Results for crystals that contain zinc: Young's modulus, Poisson's ratio and mean nearest-neighbour distance

Below are the calculated Young's modulus, Poisson's ratio and mean nearest-neighbour distance of 13 crystals that contain zinc. The calculations used MACE-MPA-0 as implemented in MACE 0.3.16.

| crystal | Young's modulus (GPa) | Poisson's ratio | mean nearest-neighbour distance (Å) |
|---|---|---|---|
| HfZnO3 (R-3c) | 225 | 0.2986 | 1.98 |
| Zn4Cd2Se3S3 (Cm) | 58 | 0.3201 | 2.44 |
| Zn2CdO3 (P6_3mc) | 82 | 0.3771 | 2.03 |
| Zn2CdTe2Se (Cm) | 49 | 0.3153 | 2.60 |
| MgZnSn2O6 (Cm) | 71 | 0.2213 | 2.01 |
| ZnO (wurtzite) | 109 | 0.3613 | 2.00 |
| Mg3Zn2HgO6 (Cm) | 91 | 0.3560 | 2.01 |
| Zn5Pt3 (Pmm2) | 102 | 0.3718 | 2.63 |
| Ca3ZnO (Pm-3m) | 67 | 0.2490 | 2.63 |
| ScZnAu6 (C2/m) | 50 | 0.4276 | 2.88 |
| LaZn3O4 (P-43m) | 50 | 0.4161 | 2.11 |
| Zn2AgBO4 (I-42m) | 134 | 0.3463 | 1.74 |
| Ba3ZnO (Pm-3m) | 38 | 0.2601 | 2.98 |

Sorting the crystals by Poisson's ratio does not bring any clear order into their mean nearest-neighbour distances. Zn2CdO3 and Zn5Pt3 have nearly the same Poisson's ratio (0.3771 and 0.3718), yet their mean nearest-neighbour distances differ clearly: 2.03 Å and 2.63 Å.